Data set: volume per atom and density of crystals that contain calcium

We calculate the volume per atom and density of 8 crystals that contain calcium with revPBE, running VASP, and collect the results in this table. The mean atomic mass column needs only the formula of each crystal, not a calculation.

| crystal | volume per atom (Å³) | density (g/cm³) | mean atomic mass (u) |
|---|---|---|---|
| CaNi2 (cubic Laves) | 16.05 | 5.43 | 52.5 |
| CaCuBr (P4/nmm) | 27.56 | 3.69 | 61.2 |
| CsCaF3 (cubic perovskite) | 20.28 | 3.77 | 46.0 |
| CaCl2 (rutile) | 30.58 | 2.01 | 37.0 |
| CaO (rock salt) | 14.53 | 3.20 | 28.0 |
| Ca3AsP (Pm-3m) | 31.16 | 2.41 | 45.2 |
| CaBeBC (P3m1) | 12.46 | 2.40 | 18.0 |
| CaSi2Sb2 (P-3m1) | 25.84 | 4.37 | 68.0 |

In most cases, a crystal whose density is higher also has a higher mean atomic mass. CaNi2 breaks the pattern relative to CaCuBr. Its density is higher (5.43 g/cm³ against 3.69 g/cm³), while its mean atomic mass is lower (52.5 u against 61.2 u). More room per atom explains why CaCuBr falls below CaNi2 in density even with heavier atoms: the volume per atom is 27.56 Å³ for CaCuBr and 16.05 Å³ for CaNi2. revPBE usually gives volumes slightly larger than measured ones, and so densities slightly too low.